We report the mean nearest-neighbour distance and transverse speed of sound of 9 crystals of space group Pa-3. Every value results from a calculation with rev-vdW-DF2 in VASP 6.6.1.

```json
[
  {"crystal": "RuS2", "mean nearest-neighbour distance (Å)": 2.266, "transverse speed of sound (km/s)": 4.50},
  {"crystal": "RuSe2", "mean nearest-neighbour distance (Å)": 2.485, "transverse speed of sound (km/s)": 3.45},
  {"crystal": "TiS2", "mean nearest-neighbour distance (Å)": 2.453, "transverse speed of sound (km/s)": 3.33},
  {"crystal": "WS2", "mean nearest-neighbour distance (Å)": 2.421, "transverse speed of sound (km/s)": 2.73},
  {"crystal": "MgSe2", "mean nearest-neighbour distance (Å)": 2.516, "transverse speed of sound (km/s)": 2.64},
  {"crystal": "TiSe2", "mean nearest-neighbour distance (Å)": 2.587, "transverse speed of sound (km/s)": 2.43},
  {"crystal": "WSe2", "mean nearest-neighbour distance (Å)": 2.552, "transverse speed of sound (km/s)": 2.35},
  {"crystal": "TiTe2", "mean nearest-neighbour distance (Å)": 2.801, "transverse speed of sound (km/s)": 2.01},
  {"crystal": "HfTe2", "mean nearest-neighbour distance (Å)": 2.900, "transverse speed of sound (km/s)": 1.83}
]
```

A larger mean nearest-neighbour distance mostly goes with a lower transverse speed of sound in this set. Compared with WS2, RuSe2 has a larger mean nearest-neighbour distance (2.485 Å against 2.421 Å), yet a higher transverse speed of sound (3.45 km/s against 2.73 km/s), contrary to the trend. The mean nearest-neighbour distance grows steadily through TiS2 2.453 Å, TiSe2 2.587 Å, TiTe2 2.801 Å, where a single element descends its group. HfTe2 has the largest mean nearest-neighbour distance in the table (2.900 Å), and RuS2 has the smallest mean nearest-neighbour distance (2.266 Å).